## Carbon-doped crystals: distance to the site's neighbours and maximum atomic spin moment

We calculated the distance to the site's neighbours and maximum atomic spin moment of 11 carbon-doped crystals with PBE. The calculations used VASP. The table gives the results.

```
crystal,crystal structure,defect,mean distance to neighbours (Å),max. spin moment of an atom (μB)
Al5GaN6,Cm,"C-doped, cell of 36 atoms",1.97,0.27
Li2Fe2AsP,P4mm,"C-doped, cell of 24 atoms",1.88,0.93
Si2N2O,Cmc2_1,"C-doped, cell of 30 atoms",1.82,0.37
Mn2AlB2,Cmmm,"C-doped, cell of 25 atoms",1.68,0.60
MgSiN2,P3m1,"C-doped, cell of 36 atoms",1.73,0.33
Co,fcc,"C-doped, cell of 27 atoms",2.56,1.71
Hf3Ge3N8,R3,"C-doped, cell of 28 atoms",2.04,0.40
Si4GeSnN8,Pm,"C-doped, cell of 28 atoms",1.84,0.36
Si3N4,P6_3/m,"C-doped, cell of 28 atoms",1.81,0.35
YAlInN3,P3m1,"C-doped, cell of 24 atoms",2.32,0.25
TiCrN2,P4/mmm,"C-doped, cell of 32 atoms",2.09,2.45
```

The maximum atomic spin moment is largest for C-doped TiCrN2, at 2.45 μB, and smallest for C-doped YAlInN3, at 0.25 μB. In this table, maximum atomic spin moment and distance to the site's neighbours show no clear relation.